Listed are 7 crystals that contain nitrogen with their elastic constant C11, volume per atom, elastic constant C33 and formation energy, as calculated in MACE 0.3.16 with MACE-MPA-0.

```json
[
  {"crystal": "CrMoCN", "structure": "P3m1", "C11 (GPa)": 518.56, "volume per atom (Å³)": 9.24, "C33 (GPa)": 594, "formation energy (eV/atom)": -0.21},
  {"crystal": "TiNb3C2N2", "structure": "P-6m2", "C11 (GPa)": 518.37, "volume per atom (Å³)": 10.79, "C33 (GPa)": 426, "formation energy (eV/atom)": -0.91},
  {"crystal": "AlB3As2N2", "structure": "P3m1", "C11 (GPa)": 130.67, "volume per atom (Å³)": 11.41, "C33 (GPa)": 357, "formation energy (eV/atom)": -0.21},
  {"crystal": "Hf5TiC2N4", "structure": "P-3m1", "C11 (GPa)": 478.08, "volume per atom (Å³)": 11.61, "C33 (GPa)": 444, "formation energy (eV/atom)": -1.53},
  {"crystal": "AlIn4N5", "structure": "R-3m", "C11 (GPa)": 321.60, "volume per atom (Å³)": 12.06, "C33 (GPa)": 359, "formation energy (eV/atom)": 0.03},
  {"crystal": "Al2Ga3InAs3N3", "structure": "P31m", "C11 (GPa)": 118.76, "volume per atom (Å³)": 17.12, "C33 (GPa)": 156, "formation energy (eV/atom)": -0.37},
  {"crystal": "In3AgSe2N2", "structure": "P-4m2", "C11 (GPa)": 113.46, "volume per atom (Å³)": 21.63, "C33 (GPa)": 109, "formation energy (eV/atom)": -0.10}
]
```

- Where the elastic constant C11 was higher, the elastic constant C33 was mostly higher too.
- Against this tendency, TiNb3C2N2 had a higher elastic constant C11 than Hf5TiC2N4 (518.37 GPa and 478.08 GPa) but a lower elastic constant C33 (426 GPa and 444 GPa).
- Of the crystals listed, 3 contain carbon. Their mean elastic constant C11 was 505.00 GPa, that of the others 171.12 GPa.
- At the top of the range in elastic constant C11 stood CrMoCN with 518.56 GPa, and at the bottom In3AgSe2N2 with 113.46 GPa.